Substitution energy, maximum gap near the Fermi level and distance to the site's neighbours across point defects in crystals that contain zinc, calculated values

I ran PBE calculations in the unnamed plane-wave code for 10 point defects in crystals that contain zinc and collected their substitution energy, maximum gap near the Fermi level and distance to the site's neighbours in the table below.

```json
[
  {"crystal": "MgZn2O3", "crystal structure": "Cmc2_1", "defect": "Al-doped, cell of 24 atoms", "substitution energy (eV)": -2.4, "max. gap near the Fermi level (eV)": 1.536, "mean distance to neighbours (Å)": 1.8200},
  {"crystal": "Mg3ZnO4", "crystal structure": "P2/m", "defect": "Al-doped, cell of 32 atoms", "substitution energy (eV)": -1.2, "max. gap near the Fermi level (eV)": 2.561, "mean distance to neighbours (Å)": 1.9843},
  {"crystal": "Mg2ZnCdO4", "crystal structure": "Cm", "defect": "Ga-doped, cell of 32 atoms", "substitution energy (eV)": -0.6, "max. gap near the Fermi level (eV)": 0.993, "mean distance to neighbours (Å)": 2.0907},
  {"crystal": "MgZn3Cd2O6", "crystal structure": "Cm", "defect": "Sn-doped, cell of 36 atoms", "substitution energy (eV)": -0.2, "max. gap near the Fermi level (eV)": 0.327, "mean distance to neighbours (Å)": 2.1145},
  {"crystal": "MgZnSiGeO6", "crystal structure": "R3", "defect": "Ga-doped, cell of 40 atoms", "substitution energy (eV)": 4.5, "max. gap near the Fermi level (eV)": 2.887, "mean distance to neighbours (Å)": 2.1617},
  {"crystal": "MgZnO2", "crystal structure": "P-4m2", "defect": "Ag-doped, cell of 32 atoms", "substitution energy (eV)": 6.2, "max. gap near the Fermi level (eV)": 1.045, "mean distance to neighbours (Å)": 2.2210},
  {"crystal": "MnZnS2", "crystal structure": "Cm", "defect": "Al-doped, cell of 32 atoms", "substitution energy (eV)": 0.2, "max. gap near the Fermi level (eV)": 1.118, "mean distance to neighbours (Å)": 2.2965},
  {"crystal": "MgZn2S3", "crystal structure": "R3m", "defect": "Al-doped, cell of 48 atoms", "substitution energy (eV)": 0.9, "max. gap near the Fermi level (eV)": 1.992, "mean distance to neighbours (Å)": 2.3251},
  {"crystal": "MgZnSe2", "crystal structure": "R3m", "defect": "Al-doped, cell of 28 atoms", "substitution energy (eV)": 0.8, "max. gap near the Fermi level (eV)": 1.451, "mean distance to neighbours (Å)": 2.4731},
  {"crystal": "ZnHg2Te3", "crystal structure": "C2", "defect": "Cd-doped, cell of 24 atoms", "substitution energy (eV)": -0.4, "max. gap near the Fermi level (eV)": 0.599, "mean distance to neighbours (Å)": 2.8056}
]
```

The maximum gap near the Fermi level ranges from 0.327 eV for Sn-doped MgZn3Cd2O6 to 2.887 eV for Ga-doped MgZnSiGeO6. Within this table, the maximum gap near the Fermi level does not follow the distance to the site's neighbours in either direction.